Calculated formation energy and elastic constant C12 of crystals of three elements

Below are 8 crystals of three elements with their formation energy and elastic constant C12. The values come from PBE+D3(BJ) calculations run in GPAW.

```
crystal   structure  formation energy (eV/atom)  C12 (GPa)
HfCdCl6          R3                       −1.68      14.13
TiPbCl6          R3                       −1.52      16.55
Ga4Te3Se       P3m1                       −0.36      19.38
ZrPCl          P3m1                       −1.19      22.28
Al2SeS        P-6m2                       −0.78      27.23
Be2SbI         P3m1                        0.08      39.24
Be2AsI         P3m1                       −0.16      44.25
Be2PI          P3m1                       −0.26      45.53
```

Among these crystals, Be2PI has the highest elastic constant C12 (45.53 GPa) and HfCdCl6 the lowest elastic constant C12 (14.13 GPa). As a rule here, the elastic constant C12 is higher in crystals whose formation energy is higher. Not every crystal fits. Be2SbI has the higher formation energy (0.08 eV/atom, against −0.26 eV/atom for Be2PI) but the lower elastic constant C12 (39.24 GPa, against 45.53 GPa).